This brief covers 8 films that contain fluorine. The minimum direct gap and electron affinity in the table come from my PBEsol calculations in VASP.

```
crystal	crystal structure	film	minimum direct gap (eV)	electron affinity (eV)
NaTlF2(11-20)	R-3m	7.0 Å	3.140	2.248
BaSrNF(11-20)	R3m	3.8 Å	0.572	1.433
NaBiF6(001)	Fm-3m	8.6 Å	3.063	6.962
InF3(11-20)	R-3c	8.1 Å	3.064	6.512
LiAlF4(110)	P-43m	11.7 Å	6.570	3.215
Sr2Zn2AsPF2(100)	–	8 Å, P at the surface	1.163	2.483
Li3Al3Cl2F10(110)	–	9 Å, Cl at the surface	5.290	2.868
SnF2(111)	fluorite	6.7 Å	3.973	1.706
```

Across this table, knowing the minimum direct gap says little about the electron affinity. I find the largest minimum direct gap for LiAlF4(110) (6.570 eV) and the smallest for BaSrNF(11-20) (0.572 eV).